The elastic constant C44 and minimum optical phonon frequency of crystals of space group P-3m1 that contain copper from calculation

We calculated the elastic constant C44 and minimum optical phonon frequency of 9 crystals of space group P-3m1 that contain copper with SevenNet-l3i5 in SevenNet 0.13.0 and list the results below.

```
crystal     C44 (GPa)  min. optical phonon at Γ (cm⁻¹)
Al3NiCu         41.57                            74.38
Cu3AuSn4        26.70                            47.41
GaInCu2O4       26.78                            46.78
Al3CuPt         26.17                            46.56
AlGa3Cu4O8      30.73                            31.80
ZnCu2PbO4        9.18                            27.60
Cu2HgSiO4        6.34                            26.73
CuAu5Sn6        15.99                            21.69
CuAu2Ge3        11.85                            21.54
```

- Among these crystals, the minimum optical phonon frequency is highest for Al3NiCu (74.38 cm⁻¹) and lowest for CuAu2Ge3 (21.54 cm⁻¹).
- Crystals with a higher minimum optical phonon frequency tend to have a higher elastic constant C44 as well.
- One departure from this trend concerns Cu3AuSn4 and AlGa3Cu4O8. Although the minimum optical phonon frequency of Cu3AuSn4 is higher (47.41 cm⁻¹ versus 31.80 cm⁻¹), its elastic constant C44 is lower (26.70 GPa versus 30.73 GPa).
- Crystals that contain aluminium, 3 in number, average 50.91 cm⁻¹ in minimum optical phonon frequency, while the remainder average 31.96 cm⁻¹.